# Band gap and mean nearest-neighbour distance for a set of crystals that contain beryllium

For 9 crystals that contain beryllium, the band gap and mean nearest-neighbour distance were calculated with revPBE using SIESTA. The results are given below. The mean atomic mass is not a calculated result but follows from the formula.

| crystal | structure | mean atomic mass (u) | band gap (eV) | mean nearest-neighbour distance (Å) |
|---|---|---|---|---|
| BeSe | wurtzite | 44.0 | 3.9 | 2.2472 |
| BeSe | zinc blende | 44.0 | 3.2 | 2.2464 |
| La2BeSnO6 | R-3 | 50.2 | 3.4 | 2.0433 |
| ZnBeSe2 | P3m1 | 58.1 | 2.2 | 2.3348 |
| BeTe | wurtzite | 68.3 | 3.0 | 2.4516 |
| BeTe | zinc blende | 68.3 | 2.5 | 2.4556 |
| BeCd2HgS4 | Pm | 70.3 | 1.2 | 2.3641 |
| ZnBeCd2Se4 | Pm | 76.9 | 1.1 | 2.4526 |
| BeCd2HgSe4 | Pm | 93.8 | 0.6 | 2.4980 |

Crystals with a larger band gap tend to have a lower mean atomic mass. The tendency does not hold for BeTe (wurtzite) and ZnBeSe2. The band gap of BeTe (wurtzite) is larger, 3.0 eV against 2.2 eV, but its mean atomic mass, 68.3 u, is higher than that of ZnBeSe2, 58.1 u. Crystals that contain cadmium, 3 in number, average a band gap of 1.0 eV. The rest average 3.0 eV. The largest band gap in the table belongs to BeSe (wurtzite), at 3.9 eV. The smallest band gap belongs to BeCd2HgSe4, at 0.6 eV. With revPBE, calculated band gaps are typically below the measured values.